The table below collects the density, Fermi velocity and volume per atom for 8 crystals that contain magnesium, computed with r2SCAN+D3(BJ) in GPAW 26.7.0. Mean atomic mass is different: there is no calculation behind it, just the chemical formula.

| crystal | density (g/cm³) | mean Fermi velocity (×10⁵ m/s) | mean atomic mass (u) | volume per atom (Å³) |
|---|---|---|---|---|
| MgSiSb2 (P3m1) | 4.067 | 3.38 | 73.98 | 30.2 |
| MgSe2 (CdI2 type) | 4.555 | 4.26 | 60.75 | 22.1 |
| SrMg (CsCl type) | 2.567 | 5.22 | 55.96 | 36.2 |
| LiMg2Ag (Heusler) | 3.807 | 11.06 | 40.86 | 17.8 |
| LiMg2Hg (Heusler) | 5.699 | 11.67 | 64.03 | 18.7 |
| MgCu (CsCl type) | 4.925 | 12.07 | 43.93 | 14.8 |
| MgAg (CsCl type) | 6.250 | 13.83 | 66.09 | 17.6 |
| MgAu (CsCl type) | 10.694 | 14.09 | 110.64 | 17.2 |

Most of the time, the crystal with the larger volume per atom is the one with the lower Fermi velocity. One exception is SrMg against MgSiSb2: SrMg has the larger volume per atom (36.2 Å³ against 30.2 Å³), yet its Fermi velocity is higher, 5.22 ×10⁵ m/s against 3.38 ×10⁵ m/s. Of all the crystals here, MgAu gives the highest Fermi velocity, 14.09 ×10⁵ m/s, and MgSiSb2 the lowest Fermi velocity, 3.38 ×10⁵ m/s. For MgCu 12.07 ×10⁵ m/s, MgAg 13.83 ×10⁵ m/s, MgAu 14.09 ×10⁵ m/s, where one element steps down a group, the Fermi velocity increases from each crystal to the next.